The table below lists formation energy and volume per atom for 12 crystals that contain sulfur, calculated with PBE+D3(BJ) in CP2K.

```
crystal        structure  formation energy (eV/atom)  volume per atom (Å³)
Mg6SeSO4           P-3m1                     -1.9831                12.504
SrAl2B2S7            R32                     -0.9517                26.445
HgSO4              F-43m                     -0.7166                25.934
Ga2SeS               R3m                     -0.6574                22.967
Cd3Se2S               Cc                     -0.6111                27.590
Bi4Te3S3             R3m                     -0.3458                29.598
Sn4Te3S5              Pm                     -0.3067                25.804
Bi4Sb4TeSe5S6         Pm                     -0.2912                26.370
Hg5TeSe2S2         I-4m2                     -0.1884                29.373
Sb2Te2S             P3m1                     -0.1828                28.794
Sb4Te3S3            C2/m                     -0.1780                28.581
Hg4Te2SeS             Pm                     -0.1108                31.782
```

Of all entries, Hg4Te2SeS has the highest formation energy (-0.1108 eV/atom) and Mg6SeSO4 the lowest (-1.9831 eV/atom). A higher formation energy mostly goes together with a larger volume per atom in this table. Compared with SrAl2B2S7, Sn4Te3S5 has a higher formation energy, -0.3067 eV/atom against -0.9517 eV/atom. Its volume per atom, however, is smaller: 25.804 Å³ against 26.445 Å³. A mean formation energy of -0.2291 eV/atom is found for the 7 crystals that contain tellurium, and one of -0.9840 eV/atom for the others.